### Volume per atom, formation energy, density and minimum direct gap across a set of crystals that contain hafnium

The table below gives the volume per atom, formation energy, density and minimum direct gap of 10 crystals that contain hafnium, calculated with SCAN+rVV10 in VASP.

\begin{tabular}{lrrrr}
\hline
crystal & volume per atom (Å³) & formation energy (eV/atom) & density (g/cm³) & minimum direct gap (eV) \\
\hline
HfO2 (Pca2\_1) & 10.8 & -3.95 & 10.76 & 5.13 \\
MgHfO3 (R-3) & 11.2 & -3.57 & 7.45 & 5.65 \\
HfCdO3 (R-3) & 12.9 & -2.87 & 8.71 & 3.66 \\
MgHfN2 (I4\_1/amd) & 10.9 & -1.80 & 8.77 & 1.13 \\
CaHfN2 (I4\_1/amd) & 12.7 & -1.80 & 8.06 & 0.43 \\
MgHfN2 (P3m1) & 12.2 & -1.68 & 7.87 & 3.67 \\
HfSe2 (R-3m) & 25.7 & -1.46 & 7.25 & 1.70 \\
Hf2CN4 (P-3m1) & 12.0 & -1.40 & 8.40 & 3.04 \\
HfZnN2 (P3m1) & 11.8 & -1.26 & 9.54 & 2.98 \\
HfZnN2 (I4\_1/amd) & 11.1 & -1.20 & 10.17 & 2.13 \\
\hline
\end{tabular}

If we sort the table by density, HfO2 comes out on top with 10.76 g/cm³ and HfSe2 at the bottom with 7.25 g/cm³. Compare volume per atom and density and you find that the larger the volume per atom, the lower the density, in most but not all cases. A counterexample is HfCdO3, which has a larger volume per atom than MgHfO3 (12.9 Å³ against 11.2 Å³) and still a density that is higher (8.71 g/cm³ against 7.45 g/cm³). HfCdO3 is denser than MgHfO3 even though it has the larger volume per atom. The reason is that its atoms are heavier on average, 67.78 u against 50.16 u. Density is mean atomic mass over volume per atom, so the heavier atoms more than make up for the extra room. A similar volume per atom does not mean a similar density. For MgHfO3 the values are 11.2 Å³ and 7.45 g/cm³, for HfZnN2 (I4_1/amd) they are 11.1 Å³ and 10.17 g/cm³.